We now look at 8 crystals of space group P-4m2. Their minimum direct gap, formation energy and mean nearest-neighbour distance, as given below, come from rev-vdW-DF2 calculations carried out in VASP 6.6.1. Unlike the other columns, the mean atomic mass needs no calculation of the crystal. The formula fixes it.

| crystal | minimum direct gap (eV) | mean atomic mass (u) | formation energy (eV/atom) | mean nearest-neighbour distance (Å) |
|---|---|---|---|---|
| YTaO4 | 2.784 | 55.64 | −3.29 | 2.11 |
| ZrGeO4 | 0.996 | 37.98 | −2.50 | 1.96 |
| Pb2SO | 0.418 | 115.61 | −0.61 | 2.65 |
| Ge2SO | 0.310 | 48.33 | −0.39 | 2.36 |
| HfGeO4 | 1.056 | 52.52 | −2.56 | 1.95 |
| MgAu2F12 | 1.263 | 43.08 | −1.36 | 1.96 |
| MgCu2F12 | 0.187 | 25.29 | −1.32 | 1.83 |
| HfSnO4 | 1.946 | 60.20 | −2.72 | 2.05 |

Crystals with a higher formation energy mostly have a smaller minimum direct gap, although this is a tendency rather than a strict rule. Not every pair follows this. Although Pb2SO has a higher formation energy than MgCu2F12 (−0.61 eV/atom against −1.32 eV/atom), its minimum direct gap is larger (0.418 eV against 0.187 eV). The largest minimum direct gap in the table belongs to YTaO4 (2.784 eV). The smallest minimum direct gap belongs to MgCu2F12 (0.187 eV).